Overview of the calculated distance to the site's neighbours and change in volume per atom of point defects in crystals that contain fluorine

The table reports distance to the site's neighbours and change in volume per atom for 9 point defects in crystals that contain fluorine. These values were not measured but calculated, with CHGNet 0.3.0+D3(BJ) in the chgnet package.

```
crystal	crystal structure	defect	mean distance to neighbours (Å)	change in volume (%)
BaClF	P4/nmm	S-doped, cell of 24 atoms	3.30	-0.344
BiTeF	P6_3mc	As-doped, cell of 24 atoms	2.89	-1.917
BaAgSeF	P4/nmm	Rb-doped, cell of 32 atoms	2.77	1.021
BaAlBO3F2	P-62c	16.7% La	2.74	-2.502
Na2CaOF2	P4/mmm	Ag-doped, +1% biaxial strain in the (001) plane, cell of 24 atoms	2.37	-1.275
KNiF3	cubic perovskite	Bi-doped, cell of 30 atoms	2.28	7.824
KMnF3	cubic perovskite	Cu-doped, cell of 40 atoms	2.09	-1.526
BiF5	I4/m	Mo-doped, cell of 24 atoms	1.89	-4.449
AsPN2F4	Cm	C-doped, cell of 24 atoms	1.76	1.343
```

The largest distance to the site's neighbours in the table is found for S-doped BaClF (3.30 Å), and the smallest distance to the site's neighbours for C-doped AsPN2F4 (1.76 Å). A clear correlation between change in volume per atom and distance to the site's neighbours is not found in the present data. For the remaining crystals the mean distance to the site's neighbours is 2.21 Å, whereas for the 3 crystals that contain barium it is 2.94 Å.